Calculated Young's modulus, formation energy, mean nearest-neighbour distance and bulk modulus for crystals of 5 elements

Using MACE, the Young's modulus, formation energy, mean nearest-neighbour distance and bulk modulus of the 8 crystals of 5 elements collected in this table were computed with MACE-MPA-0.

```
crystal                 Young's modulus (GPa)  formation energy (eV/atom)  mean nearest-neighbour distance (Å)  bulk modulus (GPa)
AlGaIn2Sb2As2 (Fmm2)                    58.24                       -0.20                                 2.61                49.6
BaSrZrSnO6 (P4_2/mmc)                  209.77                       -2.85                                 2.26               141.5
Na4Ta2NbBiO12 (I4/mmm)                 225.82                       -2.32                                 2.15               157.8
NaLaZrTiO6 (P2/m)                      229.31                       -3.19                                 2.11               159.7
TiAlRuBiO6 (R3)                        114.23                       -2.05                                 1.98               164.5
InFeCo4NiSb (R3m)                      112.59                        0.08                                 2.53               170.5
ZrHfSiSnO8 (Pmm2)                      154.95                       -2.86                                 1.86               195.1
LuNbSiGeO8 (I-4m2)                     214.06                       -2.77                                 1.78               201.3
```

The smallest mean nearest-neighbour distance is found for LuNbSiGeO8 (1.78 Å), the largest mean nearest-neighbour distance for AlGaIn2Sb2As2 (2.61 Å). Crystals with a higher bulk modulus tend to have a smaller mean nearest-neighbour distance. Compared with Na4Ta2NbBiO12, InFeCo4NiSb has a higher bulk modulus (170.5 GPa vs. 157.8 GPa) and still a larger mean nearest-neighbour distance (2.53 Å vs. 2.15 Å), contrary to the trend.